**Films that contain rhodium: density of states near the Fermi level and work function**

The following values of the density of states near the Fermi level and work function refer to 9 films that contain rhodium and were obtained from PBE calculations performed with CP2K 2026.2. Relaxation of the crystal structures had been carried out beforehand with PBEsol.

| crystal | crystal structure | film | DOS within 0.2 eV of the Fermi level (states/eV per atom) | work function (eV) |
|---|---|---|---|---|
| RhIr3(100) | I4/mmm | 3.8 Å | 2.00 | 5.6 |
| PtRh(110) | P4/mmm | 11.6 Å | 1.78 | 5.4 |
| CuRh2(110) | – | 8 Å, Cu at the surface | 1.40 | 4.8 |
| Rh5Ru(100) | C2/m | 11.3 Å | 1.23 | 4.8 |
| Nb2GaRh(110) | Pmmm | 4.6 Å | 1.12 | 4.6 |
| TiFeRh2(110) | – | 8 Å, Ti at the surface | 0.97 | 4.5 |
| NiRhAs(100) | P4/nmm | 8.9 Å | 0.54 | 4.9 |
| RhSn(001) | P2_13 | 5.1 Å | 0.49 | 4.5 |
| RhB(10-10) | NiAs type | 11.6 Å | 0.20 | 4.4 |

Crystals with a larger work function tend, on the whole, to have a higher density of states near the Fermi level as well. An exception is NiRhAs(100) compared with Nb2GaRh(110): its work function is larger, 4.9 eV against 4.6 eV, yet its density of states near the Fermi level, 0.54 states/eV per atom, is lower than the 1.12 states/eV per atom of Nb2GaRh(110). Among the crystals listed, RhIr3(100) has the highest density of states near the Fermi level, at 2.00 states/eV per atom, and RhB(10-10) the lowest, at 0.20 states/eV per atom.